# Results for crystals of space group P3m1: density, longitudinal speed of sound, Young's modulus and elastic constant C13

For 10 crystals of space group P3m1, the density, longitudinal speed of sound, Young's modulus and elastic constant C13 were calculated with PBEsol, using Quantum ESPRESSO 7.5, and are collected in the following table.

| crystal | density (g/cm³) | longitudinal speed of sound (km/s) | Young's modulus (GPa) | C13 (GPa) |
|---|---|---|---|---|
| AlB3AsP3 | 3.36 | 8.58 | 220.71 | 45.13 |
| SrGaSiH | 4.30 | 5.21 | 107.44 | 24.61 |
| CdZnS2 | 4.59 | 4.64 | 62.09 | 47.98 |
| MgCdTe2 | 4.80 | 3.38 | 33.08 | 26.89 |
| YAgS2 | 4.86 | 4.50 | 52.86 | 52.30 |
| Ga2In4As3P3 | 5.08 | 4.57 | 81.79 | 35.52 |
| Zn6Te3Se2S | 5.44 | 4.11 | 66.60 | 34.26 |
| WSi3C4 | 6.01 | 8.43 | 363.79 | 90.64 |
| MgHgO2 | 7.42 | 4.04 | 46.59 | 84.02 |
| NbMoN | 8.83 | 6.61 | 260.38 | 235.84 |

A tendency can be seen for the elastic constant C13 to be higher where the density is higher. This does not hold for MgCdTe2 and AlB3AsP3. The density of MgCdTe2 is higher (4.80 g/cm³ against 3.36 g/cm³), but its elastic constant C13 is lower, at 26.89 GPa against 45.13 GPa.